For 10 films that contain oxygen, the minimum direct gap, mean nearest-neighbour distance and surface energy were calculated with PBE in SIESTA. The results are listed in the table below.

| crystal | crystal structure | film | minimum direct gap (eV) | mean nearest-neighbour distance (Å) | surface energy (J/m²) |
|---|---|---|---|---|---|
| HfO2(001) | I4_1/amd | 5.3 Å | 3.983 | 2.0682 | 1.272 |
| ZrO2(100) | P4_2/nmc | 16.3 Å | 3.356 | 2.0658 | 1.235 |
| ZnO(10-10) | wurtzite | 11.4 Å | 1.152 | 1.9468 | 1.090 |
| YOF(0001) | R-3m | 12.5 Å | 4.603 | 2.3261 | 1.049 |
| MgO(001) | rock salt | 12.7 Å | 3.795 | 2.1287 | 1.015 |
| TiO2(001) | P4_2/mnm | 5.9 Å | 2.667 | 1.8007 | 0.978 |
| Ta2O5(010) | Cmmm | 12.9 Å | 1.924 | 1.9407 | 0.664 |
| Sr2SO(11-20) | R-3m | 3.9 Å | 2.863 | 2.4608 | 0.581 |
| BaWO4(110) | I4_1/amd | 11.3 Å | 4.188 | 1.9468 | 0.459 |
| Na2O(111) | antifluorite | 12.8 Å | 1.727 | 2.4341 | 0.384 |

The minimum direct gap is largest for YOF(0001) (4.603 eV) and smallest for ZnO(10-10) (1.152 eV). Sorted by minimum direct gap, the crystals show no systematic order in surface energy.